### Point defects in crystals that contain titanium, change in volume per atom, distance to the site's neighbours and substitution energy

The following 10 point defects in crystals that contain titanium are listed with their change in volume per atom, distance to the site's neighbours and substitution energy, as calculated in the unnamed plane-wave code with PBEsol.

| crystal | crystal structure | defect | change in volume (%) | mean distance to neighbours (Å) | substitution energy (eV) |
|---|---|---|---|---|---|
| LiTi2O4 | Imm2 | N-doped, cell of 35 atoms | 0.86 | 1.9716 | 2.6 |
| HfTi3O8 | C222 | Nb-doped, cell of 36 atoms | 1.17 | 1.9739 | 1.5 |
| Ti2FeCuO6 | R3 | Ta-doped, cell of 40 atoms | 1.54 | 1.9916 | 0.4 |
| HfTi5N6 | C2/m | C-doped, cell of 24 atoms | 0.56 | 2.1371 | 1.8 |
| MgTi2O5 | Cmcm | In-doped, cell of 48 atoms | 1.60 | 2.1404 | 3.8 |
| TiO2 | Pnma | Se-doped, cell of 24 atoms | 7.57 | 2.4605 | 4.7 |
| TiAlCu2 | Heusler | Ga-doped, cell of 32 atoms | -0.13 | 2.5928 | 0.2 |
| ZrTiSi2 | Pmn2_1 | Ge-doped, cell of 32 atoms | 0.41 | 2.6625 | 0.3 |
| Ti6Ga2C | P4/mmm | Nb-doped, cell of 36 atoms | 0.13 | 2.8407 | 0.1 |
| TiNb2Mo4 | Fmm2 | Sn-doped, cell of 28 atoms | 0.71 | 2.9938 | -0.2 |

In most cases, the higher the substitution energy, the larger the change in volume per atom. The tendency does not hold for N-doped LiTi2O4 and Ta-doped Ti2FeCuO6. Although the substitution energy of N-doped LiTi2O4 (2.6 eV) is higher than that of Ta-doped Ti2FeCuO6 (0.4 eV), its change in volume per atom (0.86 %) is smaller than that of Ta-doped Ti2FeCuO6 (1.54 %). The largest change in volume per atom belongs to Se-doped TiO2, at 7.57 %. The smallest belongs to Ga-doped TiAlCu2, at -0.13 %.